We calculated volume per atom and effective electron mass for 9 crystals of space group Pm. The method was r2SCAN, and the program was VASP 6.6.1.

| crystal | volume per atom (Å³) | electron mass (mₑ) |
|---|---|---|
| KNaH4N2 | 12.123 | 0.45 |
| KNa2TaNb2O9 | 12.560 | 0.50 |
| Nb2SbPO10 | 13.846 | 0.75 |
| ZnCd2HgS4 | 24.033 | 0.12 |
| AlGa2SbAs2 | 24.797 | 0.07 |
| In8As5P3 | 27.426 | 0.03 |
| Sn4Te2SeS | 30.545 | 0.18 |
| Cs4ZnHgCl8 | 35.159 | 0.92 |
| CsNaGe2Br6 | 35.513 | 0.58 |

Between the effective electron mass and the volume per atom, this table shows no clear connection. For the volume per atom, KNaH4N2 marks the low end of the table and CsNaGe2Br6 the high end.

The calculations say nothing about whether each crystal can be made. Some are only known on paper.